Crystals of four elements: calculated band gap and effective electron mass

Calculations with PBEsol+D3(BJ) in GPAW give the band gap and effective electron mass listed below for 7 crystals of four elements. The crystal structures had been relaxed with LDA before these calculations. The mean atomic mass is given by the formula of each crystal and does not come from the calculations.

```
crystal,structure,band gap (eV),electron mass (mₑ),mean atomic mass (u)
GaInCu2O4,P2/m,0.688,0.493,47.0
Mg2SiGeN4,Pc,3.545,0.310,25.7
In2SiGeO7,Cm,2.667,0.307,40.2
Al2GaIn3N6,P31m,0.874,0.134,46.0
Cd6TeSe2S3,Cm,0.373,0.078,88.0
Ga4Sb2PN,I-4,0.411,0.065,70.9
Ga4Sb2AsP,I-4,0.725,0.045,78.5
```

Among these crystals, the effective electron mass of GaInCu2O4 is the largest, at 0.493 mₑ. That of Ga4Sb2AsP is the smallest, at 0.045 mₑ. As a general tendency, the effective electron mass is smaller where the mean atomic mass is higher. The tendency does not hold for every pair. For GaInCu2O4, the mean atomic mass is higher than for In2SiGeO7 (47.0 u and 40.2 u), but the effective electron mass is larger (0.493 mₑ and 0.307 mₑ). Averaged over the 3 crystals that contain indium, the effective electron mass is 0.311 mₑ. For the remaining crystals the mean is 0.124 mₑ.

The band gaps from PBEsol+D3(BJ) are, in general, underestimates of the measured values. Whether all of these crystals can actually be made is not settled by calculations of this kind, and some exist only on paper.